## Computed mean nearest-neighbour distance, density and band gap of crystals of space group P1

For 15 crystals of space group P1, the mean nearest-neighbour distance, density and band gap given here were computed with PBEsol, using GPAW. Band gaps calculated with PBEsol are usually smaller than measured ones. Calculations of this kind do not show whether all of these crystals can actually be made, and some of them exist only on paper.

```
crystal       mean nearest-neighbour distance (Å)  density (g/cm³)  band gap (eV)
ZrTi2Si3O12                                 1.688             2.63           4.15
Si2GeSnO8                                   1.694             3.41           3.18
SiSeS                                       2.196             3.26           2.50
Zn4SiGeSn2N8                                1.898             6.14           1.22
YScAl2N4                                    2.076             4.70           0.92
CsK3Se5S                                    2.733             3.73           0.79
GaAg2BTeSe3                                 2.274             6.12           0.76
Ga4Te5Se                                    2.546             5.57           0.68
Zn2Sn2SbAsP2                                2.444             5.23           0.15
Si3Ge5                                      2.402             4.69           0.00
CdGeAsP                                     2.409             5.01           0.00
Te4Se5                                      2.606             6.12           0.00
GaCuHg2Se3S                                 2.396             6.88           0.00
AuPtGe7Sn                                   2.617             8.98           0.00
Te5Se                                       2.796             6.55           0.00
```

No crystal here exceeds Te5Se in mean nearest-neighbour distance, and none falls below ZrTi2Si3O12, whose value of 1.688 Å compares with 2.796 Å for Te5Se. Crystals with a larger band gap tend to have a smaller mean nearest-neighbour distance, though the trend is not strict. Among the crystals that break the pattern are CsK3Se5S and GaCuHg2Se3S, where a larger band gap for CsK3Se5S (0.79 eV against 0.00 eV) goes with a larger mean nearest-neighbour distance (2.733 Å against 2.396 Å).